### Table of maximum zone-centre phonon frequency without LO shift and lattice parameter a for a set of crystals of space group P3m1 that contain phosphorus

For this screening we calculated the maximum zone-centre phonon frequency without LO shift and lattice parameter a of 6 crystals of space group P3m1 that contain phosphorus using PBEsol as implemented in VASP, and the results are collected in the table. Unlike the other columns, the mean atomic mass is taken straight from the formula. Keep in mind that these calculations say nothing about whether every crystal here can be made. Some are known only on paper.

```
crystal	max. phonon at Γ, no LO shift (cm⁻¹)	a (Å)	mean atomic mass (u)
Cd2PCl	298.1	4.29	72.8
Al3GaAs2P2	430.1	3.93	45.3
AlGaTlP3	431.3	3.98	65.7
AlSbAsP	472.8	3.88	63.7
AlGa2PN2	704.0	3.36	37.6
AlB3P4	745.1	3.30	22.9
```

At the top of the range, the maximum zone-centre phonon frequency without LO shift of AlB3P4 is highest, at 745.1 cm⁻¹. At the bottom sits Cd2PCl, with 298.1 cm⁻¹. Sorting the table by lattice parameter a shows that the maximum zone-centre phonon frequency without LO shift mostly goes the other way, so a larger lattice parameter a tends to go with a lower maximum zone-centre phonon frequency without LO shift. Compare AlGaTlP3 with Al3GaAs2P2: the lattice parameter a is larger for AlGaTlP3 (3.98 Å against 3.93 Å), while the maximum zone-centre phonon frequency without LO shift is higher (431.3 cm⁻¹ against 430.1 cm⁻¹).